The net spin moments per atom of 9 crystals of four elements are tabulated below. I obtained them from calculations with PBE, carried out in Quantum ESPRESSO. All structures used here had already been relaxed with PBEsol. I derived the mean atomic mass from each formula. It is not an output of the calculations.

```
crystal      structure  net moment per atom (μB)  mean atomic mass (u)
FeCoNiPt          Pmmm                      1.42                  92.1
Mn3FeCo4P4          Pm                      0.90                  48.4
La2TiFeO6          R-3                      0.40                  47.8
Hf2FeNiO6           R3                      0.60                  56.8
La2Zn2CoNi7      P-6m2                      0.15                  73.2
FeCo2Ni4Au        Pmm2                      1.06                  75.7
MgZn2CuO4         P3m1                      0.05                  35.3
TiNb2VS8            Cm                      0.10                  45.1
Mn3Cu3Sb2As       P3m1                      1.44                  74.9
```

- Mean atomic mass and net spin moment per atom broadly move together. Most crystals with a higher mean atomic mass also have a larger net spin moment per atom.
- Not every crystal fits. Compared with Mn3FeCo4P4, La2Zn2CoNi7 has a higher mean atomic mass (73.2 u versus 48.4 u) but a smaller net spin moment per atom (0.15 μB versus 0.90 μB).
- I split the table into the 3 crystals that contain oxygen and the remainder. The mean net spin moment per atom is 0.35 μB in the first group and 0.84 μB in the second.
- Mn3Cu3Sb2As has the largest net spin moment per atom in the table, at 1.44 μB, and MgZn2CuO4 the smallest net spin moment per atom, at 0.05 μB.